Here we list 6 single layers together with their in-plane Young's modulus, minimum direct gap and ionisation energy. The values are results of rSCAN calculations that we run in GPAW.

\begin{tabular}{lrrr}
\hline
crystal & in-plane Young's modulus (N/m) & minimum direct gap (eV) & ionisation energy (eV) \\
\hline
BN & 292.9 & 5.352 & 6.098 \\
CdBr2 & 26.6 & 3.917 & 7.675 \\
CdI2 & 24.3 & 3.099 & 6.740 \\
GaN & 115.4 & 2.903 & 5.633 \\
MoSe2 & 110.5 & 1.509 & 5.623 \\
MoTe2 & 82.9 & 1.124 & 5.124 \\
\hline
\end{tabular}

The minimum direct gap ranges from 1.124 eV for MoTe2 to 5.352 eV for BN. The table shows a tendency for minimum direct gap and ionisation energy to rise together. One departure is seen for BN, whose minimum direct gap of 5.352 eV is larger than the 3.917 eV of CdBr2, while its ionisation energy of 6.098 eV is lower than the 7.675 eV of CdBr2.